Table of density of states near the Fermi level and defect formation energy for carbon vacancies in crystals that contain carbon

For 20 carbon vacancies in crystals that contain carbon, the density of states near the Fermi level and defect formation energy were calculated at the PBEsol level using VASP. The results are collected in the following table.

```
crystal,crystal structure,defect,DOS within 0.4 eV of the Fermi level (states/eV per atom),defect formation energy (eV)
Zr2Al4C5,R-3m,"C vacancy (next to 5 Al), cell of 32 atoms",0.09,0.228
Si3GeC2,Pmm2,"C vacancy (site 1 of 3), cell of 23 atoms",0.18,2.001
Si2Ge3C,Imm2,"C vacancy, cell of 29 atoms",0.21,-0.665
YCI,–,"C vacancy, sheet, cell of 23 atoms",0.24,0.370
Hf2TaC3,P-3m1,"C vacancy (next to 3 Hf and 3 Ta), cell of 23 atoms",0.24,1.313
Hf2CN,R-3m,"C vacancy, cell of 27 atoms",0.25,1.995
ZrTi3C3N,R3m,"C vacancy (site 1 of 3), cell of 31 atoms",0.26,1.155
Al8Si3C3,Cm,"C vacancy (site 3 of 3), cell of 27 atoms",0.27,1.234
ZrHf2CN2,Imm2,"C vacancy, cell of 29 atoms",0.27,1.850
ZrTa2C3,Immm,"C vacancy (site 2 of 2), cell of 29 atoms",0.29,0.729
Zr2Ta5C7,C2/m,"C vacancy (site 3 of 4), cell of 27 atoms",0.29,0.519
NbSi3C4,P3m1,"C vacancy (site 2 of 4), cell of 31 atoms",0.32,2.253
HfTa2Nb2C5,Cm,"C vacancy (site 5 of 5), cell of 29 atoms",0.34,0.677
Hf2CO,R-3m,"C vacancy, cell of 27 atoms",0.35,3.128
Ti3CN2,P-3m1,"C vacancy, cell of 47 atoms",0.36,1.022
Ti3W3C5,Cm,"C vacancy (site 2 of 3), cell of 32 atoms",0.37,1.029
MoSiC2,P6_3mc,"C vacancy (next to 3 Mo and 1 Si), cell of 31 atoms",0.47,0.396
W2C,Pbcn,"C vacancy, cell of 23 atoms",0.48,0.345
Ti4HgPbC2,P-6m2,"C vacancy, cell of 31 atoms",0.57,3.176
Nb2C,CdI2 type,"C vacancy, −1% biaxial strain in the (0001) plane, cell of 26 atoms",0.61,1.266
```

Of all entries, the C vacancy in Nb2C has the highest density of states near the Fermi level (0.61 states/eV per atom) and the C vacancy in Zr2Al4C5 the lowest (0.09 states/eV per atom). No clear trend connects the density of states near the Fermi level with the defect formation energy for these crystals. The defects are neutral, and their energies refer to atoms exchanged with the pure elements.